## Calculated minimum direct gap, ionisation energy and electron affinity of films that contain arsenic

The table that follows reports the minimum direct gap, ionisation energy and electron affinity of 9 films that contain arsenic, each calculated with PBE in Quantum ESPRESSO. Before these calculations, the structures had been relaxed with PBEsol.

| crystal | crystal structure | film | minimum direct gap (eV) | ionisation energy (eV) | electron affinity (eV) |
|---|---|---|---|---|---|
| B6As(10-11) | R-3m | 9.7 Å | 0.3 | 5.413 | 5.21 |
| BAs(110) | – | 14 Å, As at the surface | 1.6 | 5.075 | 4.76 |
| GaAs(110) | zinc blende | 6.0 Å | 0.9 | 4.971 | 4.75 |
| AlAs(110) | – | 14 Å, As at the surface | 1.4 | 5.322 | 4.51 |
| Al7Sb2As5(110) | – | 14 Å, Sb at the surface | 1.0 | 4.702 | 4.42 |
| ZnSnAs2(110) | I-42d | 8.3 Å | 0.8 | 4.845 | 4.39 |
| Al2SbAs(11-20) | R3m | 12.6 Å | 1.2 | 4.947 | 4.27 |
| Al5Sb3As2(100) | I-4m2 | 8.5 Å | 1.0 | 4.876 | 4.18 |
| Al3BiAs2(100) | I-4m2 | 4.2 Å | 1.1 | 4.584 | 3.55 |

Crystals with a higher ionisation energy tend to have a larger electron affinity as well. An exception is Al2SbAs(11-20): its ionisation energy is higher than that of Al7Sb2As5(110) (4.947 eV against 4.702 eV), yet its electron affinity is smaller (4.27 eV against 4.42 eV). The ionisation energy ranges from 4.584 eV for Al3BiAs2(100) up to 5.413 eV for B6As(10-11).